**Volume per atom and minimum direct gap of crystals that contain gallium**

We report here the volume per atom and minimum direct gap of 17 crystals that contain gallium, as calculated at the WC level in SIESTA.

```
crystal        structure  volume per atom (Å³)  minimum direct gap (eV)
ScGaCu2O4          P-3m1                  11.8                     1.50
Ga4N3F3               Cm                  11.1                     0.83
GaAl3N4             Pmm2                  10.3                     2.49
Ga2AsP                Cm                  21.8                     0.91
Ga4As3F3              Cm                  18.8                     0.67
Al3GaFe2              C2                  12.7                     0.62
GaInP2             P-4m2                  23.1                     0.90
GaInP2               R3m                  23.1                     0.66
LiGaO2          I4_1/amd                   8.9                     3.41
ScGaO3              P3m1                  10.8                     2.52
Al2GaInSbAsP2         Pm                  24.7                     0.24
Ga2S3               Imm2                  21.2                     1.42
NbGaC2            P6_3mc                  13.4                     0.58
GaIn3P4            P-43m                  24.5                     0.76
Ga3InO6               Cm                  11.6                     1.69
GaIn2AsP2           Imm2                  24.9                     0.36
Ga4P3F3               Cm                  17.2                     1.88
```

Broadly speaking, the volume per atom and the minimum direct gap move in opposite directions: where the former is larger, the latter is usually smaller. This tendency is not without exceptions. GaInP2 (P-4m2) has a larger volume per atom than NbGaC2 (23.1 Å³ against 13.4 Å³), yet its minimum direct gap is larger (0.90 eV against 0.58 eV). The series Ga4N3F3 0.83 eV, Ga4P3F3 1.88 eV, Ga4As3F3 0.67 eV differs only in one element, taken successively down a group, but the minimum direct gap shows no monotonic trend along it.